Using SIESTA with WC, we obtained the gap between filled and empty levels and maximum atomic spin moment of 8 point defects in crystals that contain selenium, listed below. Structural relaxation was done separately, with r2SCAN.

```
crystal      crystal structure                                      defect  gap between filled and empty levels (eV)  max. spin moment of an atom (μB)
Al4CdP4Se                  R3m  Al vacancy (site 4 of 4), cell of 39 atoms                                      0.00                               0.2
Mg2ZnSe2S                I-4m2                                    11.1% As                                      0.00                               0.5
Zn4Hg2TeSe5               P3m1                                    16.7% Tl                                      0.00                               0.2
Ag3SeNO3                   R3c                  Sn-doped, cell of 32 atoms                                      0.00                               0.2
Mg2CdSe3                    Cc                  As-doped, cell of 36 atoms                                      0.13                               0.5
MgSe                  wurtzite                   P-doped, cell of 48 atoms                                      0.34                               0.6
MnSe2O6                 P2_1/c                                      25% Sb                                      0.49                               2.6
MnCdSe2                     Cm            H interstitial, cell of 33 atoms                                      0.81                               4.6
```

The gap between filled and empty levels and the maximum atomic spin moment broadly rise together: where the gap between filled and empty levels is larger, the maximum atomic spin moment is mostly larger.